Summary of densities of states near the Fermi level across crystals of space group P4/mmm that contain ruthenium

The table lists densities of states near the Fermi level for 6 crystals of space group P4/mmm that contain ruthenium, calculated with r2SCAN+SOC in the unnamed plane-wave code. Relaxation was done separately, with r2SCAN, ahead of these calculations. The mean atomic mass is not a calculated result. It follows from the formula.

```
crystal   DOS within 0.2 eV of the Fermi level (states/eV per atom)  mean atomic mass (u)
Ti4AlRu5                                                       0.25                    72
Al3CuRu2                                                       0.32                    58
Sc3AuRu2                                                       0.35                    89
Ti5Ru4W                                                        0.42                    83
Ta5RuW4                                                        0.50                   174
IrRuSi2                                                        0.60                    87
```

In most cases a higher mean atomic mass comes with a higher density of states near the Fermi level. Not every pair follows this. For Ti4AlRu5 the mean atomic mass is 72 u, for Al3CuRu2 it is 58 u, yet the density of states near the Fermi level of Ti4AlRu5, at 0.25 states/eV per atom, is lower than the 0.32 states/eV per atom of Al3CuRu2. The density of states near the Fermi level ranges from 0.25 states/eV per atom for Ti4AlRu5 to 0.60 states/eV per atom for IrRuSi2.